## Exercise: outward shift of the neighbours, maximum gap near the Fermi level and maximum shift of a host atom of silver vacancies

We consider 7 silver vacancies. For each of them, outward shift of the neighbours, maximum gap near the Fermi level and maximum shift of a host atom were calculated with PBEsol, using VASP.

```
crystal    crystal structure                                      defect  mean outward shift of neighbours (Å)  max. gap near the Fermi level (eV)  max. shift of a host atom (Å)
LiAgCl2                 R-3m                Ag vacancy, cell of 27 atoms                                  0.06                                 2.9                            0.1
Li2AgAuO2               Fmmm                Ag vacancy, cell of 35 atoms                                  0.10                                 1.6                            0.1
AlAgO2              P6_3/mmc                Ag vacancy, cell of 31 atoms                                  0.03                                 1.8                            0.0
CuAgPO4               P2_1/c                Ag vacancy, cell of 27 atoms                                  0.04                                 2.0                            0.3
Ag2O                   Pn-3m                Ag vacancy, cell of 23 atoms                                 −0.29                                 0.2                            0.3
Ag5PS4Cl2               Amm2  Ag vacancy (3-fold site), cell of 35 atoms                                 −0.13                                 1.4                            0.6
AlAgSe2                I-42d                Ag vacancy, cell of 31 atoms                                 −0.19                                 1.3                            0.2
```

There is a general trend between the maximum gap near the Fermi level and the outward shift of the neighbours. It is not strict, but a larger maximum gap near the Fermi level mostly means a larger outward shift of the neighbours. The Ag vacancy in CuAgPO4 and the Ag vacancy in Li2AgAuO2 run against this tendency. Although the Ag vacancy in CuAgPO4 has the larger maximum gap near the Fermi level (2.0 eV, compared with 1.6 eV for the Ag vacancy in Li2AgAuO2), its outward shift of the neighbours of 0.04 Å is smaller than the 0.10 Å of the Ag vacancy in Li2AgAuO2. The maximum gap near the Fermi level ranges from 0.2 eV for the Ag vacancy in Ag2O to 2.9 eV for the Ag vacancy in LiAgCl2. So the Ag vacancy in LiAgCl2 has the largest value, and the Ag vacancy in Ag2O has the smallest.